Calculations with PBE in VASP 6.6.1 gave maximum zone-centre phonon frequency without LO shift, minimum optical phonon frequency and density for 8 crystals that contain germanium. The table collects the results.

```
crystal           max. phonon at Γ, no LO shift (cm⁻¹)  min. optical phonon at Γ (cm⁻¹)  density (g/cm³)
Ge2SeS (P4/mmm)                                 122.48                           −133.8            4.961
Si3Ge4Sn (Pmm2)                                 387.39                             54.9            4.330
Ge2SeS (Pmm2)                                   219.87                            −97.4            4.770
GeS (R3m)                                       208.19                            125.9            4.141
SiGe3 (R3m)                                     380.95                             65.7            4.470
GePN3 (Amm2)                                   1067.42                            −37.8            4.008
Hf2SiGeO8 (Cmmm)                                803.30                             68.4            7.508
ZnGeCl6 (R-3)                                   291.21                             29.3            3.206
```

The maximum zone-centre phonon frequency without LO shift does not follow the density in any clear way here. Averaged over the 3 crystals that contain silicon, the density is 5.436 g/cm³. Averaged over the others, it is 4.217 g/cm³. The density ranges from 3.206 g/cm³ for ZnGeCl6 to 7.508 g/cm³ for Hf2SiGeO8. Imaginary phonon frequencies are listed here as negative numbers. Where one appears, the structure is not stable in this form.